The table below lists the formation energy and mean nearest-neighbour distance of 11 crystals that contain arsenic, all calculated with PBE in VASP.

| crystal | structure | formation energy (eV/atom) | mean nearest-neighbour distance (Å) |
|---|---|---|---|
| BaAsP | P6/mmm | -0.6692 | 2.8725 |
| Li5As | R32 | -0.3148 | 2.7479 |
| In4AsP3 | Cm | -0.2248 | 2.5894 |
| Ga2AsP | P2_13 | -0.2171 | 2.3940 |
| MgMn6Al3As3 | P-6m2 | -0.1956 | 2.5668 |
| Ga3AlAs4 | Pm-3m | -0.0609 | 2.6861 |
| In6BAs7 | R3m | -0.0462 | 2.5522 |
| Al2Sb4As3P3 | P3m1 | -0.0026 | 2.5548 |
| Na6AsN | P-6m2 | 0.0030 | 2.6845 |
| Ga2Sb2AsN3 | Cm | 0.1218 | 2.0604 |
| In3B3AsN5 | P3m1 | 0.2925 | 1.8517 |

By and large, the mean nearest-neighbour distance falls as the formation energy rises. Crystals whose formation energy is higher tend to have a mean nearest-neighbour distance that is smaller. Na6AsN goes against this: its formation energy is higher than that of Ga2AsP (0.0030 eV/atom against -0.2171 eV/atom), yet its mean nearest-neighbour distance is larger (2.6845 Å against 2.3940 Å).